**Results for point defects in crystals that contain cobalt: change in volume per atom and distance to the site's neighbours**

The table below lists the change in volume per atom and distance to the site's neighbours of 11 point defects in crystals that contain cobalt, all of which I calculated with MACE-MPA-0 in MACE 0.3.16.

```
crystal      crystal structure                      defect  change in volume (%)  mean distance to neighbours (Å)
Fe2CoNi2                    Cm                      25% Mn                 -0.03                            2.538
FeCo                      C2/m                    8.33% Ni                  0.03                            2.478
CoSi2                 fluorite  Mn-doped, cell of 24 atoms                  0.20                            2.350
Co                         fcc                    12.5% Ni                  0.23                            2.491
Co3S4                    Fd-3m                     6.25% P                  0.24                            2.210
Fe9Co7                   Pm-3m  Al-doped, cell of 32 atoms                  0.56                            2.530
Co3NiSi8                 Pm-3m  Al-doped, cell of 24 atoms                  0.78                            2.395
Co2Pd                CdI2 type                    5.56% Zn                  1.00                            2.652
VCo2Sn                 Heusler  Bi-doped, cell of 32 atoms                  1.47                            2.648
Ti3Co3SiGe2                P-6  Sb-doped, cell of 27 atoms                  2.00                            2.674
AlCoAg                    P3m1  Cd-doped, cell of 27 atoms                  2.62                            2.923
```

Of all the crystals in the table, Cd-doped AlCoAg has the largest distance to the site's neighbours (2.923 Å) and Co3S4 with 6.25% P the smallest (2.210 Å). Crystals with a larger change in volume per atom mostly have a larger distance to the site's neighbours as well, though this is a tendency and not a strict rule. For Co3S4 with 6.25% P and Fe2CoNi2 with 25% Mn, the relation is reversed. The change in volume per atom of Co3S4 with 6.25% P is larger (0.24 % against -0.03 %), but its distance to the site's neighbours is smaller (2.210 Å against 2.538 Å). The comparison of Al-doped Co3NiSi8 with Co with 12.5% Ni breaks the tendency too: Al-doped Co3NiSi8 has a larger change in volume per atom, 0.78 % rather than 0.23 %, but a distance to the site's neighbours that is smaller, 2.395 Å rather than 2.491 Å.